The table lists the effective hole mass, shear modulus and bulk modulus of 6 crystals that contain aluminium, calculated with PBE+D3 in SIESTA 5.4.2.

| crystal | structure | hole mass (mₑ) | shear modulus (GPa) | bulk modulus (GPa) |
|---|---|---|---|---|
| Al3InSb2As2 | Cmm2 | 0.158 | 31 | 57 |
| GaAlSb2 | P-4m2 | 0.085 | 31 | 53 |
| Al3As2P | Imm2 | 0.273 | 43 | 75 |
| Al5As3P2 | R3m | 0.286 | 43 | 76 |
| Al2AsP | R3m | 0.278 | 43 | 76 |
| AlN | wurtzite | 0.617 | 120 | 194 |

AlN has the largest effective hole mass (0.617 mₑ) and GaAlSb2 the smallest (0.085 mₑ). The bulk modulus and the effective hole mass tend to increase together: crystals with a higher bulk modulus mostly have a larger effective hole mass.